Crystals of space group Cm that contain nitrogen: density, formation energy, volume per atom and density of states near the Fermi level

For 9 crystals of space group Cm that contain nitrogen, we calculated density, formation energy, volume per atom and density of states near the Fermi level with PBE, using SIESTA. The results are given in the following table.

| crystal | density (g/cm³) | formation energy (eV/atom) | volume per atom (Å³) | DOS within 0.2 eV of the Fermi level (states/eV per atom) |
|---|---|---|---|---|
| TiNbMo2N4 | 7.8 | -0.9722 | 10.329 | 0.5 |
| Al3GaSb3N | 4.5 | -0.1360 | 24.357 | 0.2 |
| Al2B2PN3 | 2.7 | -0.7294 | 11.559 | 0.2 |
| TaNbCN | 11.1 | -0.8485 | 11.247 | 0.5 |
| TaWCN | 15.0 | -0.7204 | 10.784 | 0.1 |
| AlGa3As2N2 | 4.9 | -0.2192 | 17.545 | 0.1 |
| TaVCN | 10.5 | -0.8073 | 10.213 | 0.7 |
| ZrTi2V2N5 | 6.0 | -1.5879 | 9.923 | 0.6 |
| Zr3HfC2N2 | 8.3 | -1.5205 | 12.556 | 0.3 |

At the upper end of the formation energy column stands Al3GaSb3N with -0.1360 eV/atom. At the lower end stands ZrTi2V2N5 with -1.5879 eV/atom. The density of states near the Fermi level and the formation energy tend to move in opposite directions: a higher density of states near the Fermi level usually comes with a lower formation energy. Not every pair follows the rule. For TaVCN the density of states near the Fermi level is 0.7 states/eV per atom and for Zr3HfC2N2 it is 0.3 states/eV per atom, yet the formation energy of TaVCN (-0.8073 eV/atom) is higher than that of Zr3HfC2N2 (-1.5205 eV/atom). The comparison of Al3GaSb3N with TaWCN also runs against the tendency. Although the density of states near the Fermi level of Al3GaSb3N is higher (0.2 states/eV per atom against 0.1 states/eV per atom), its formation energy of -0.1360 eV/atom is higher than the -0.7204 eV/atom found for TaWCN. Crystals that contain aluminium, of which there are 3, show a mean formation energy of -0.3615 eV/atom, while the other crystals average -1.0761 eV/atom.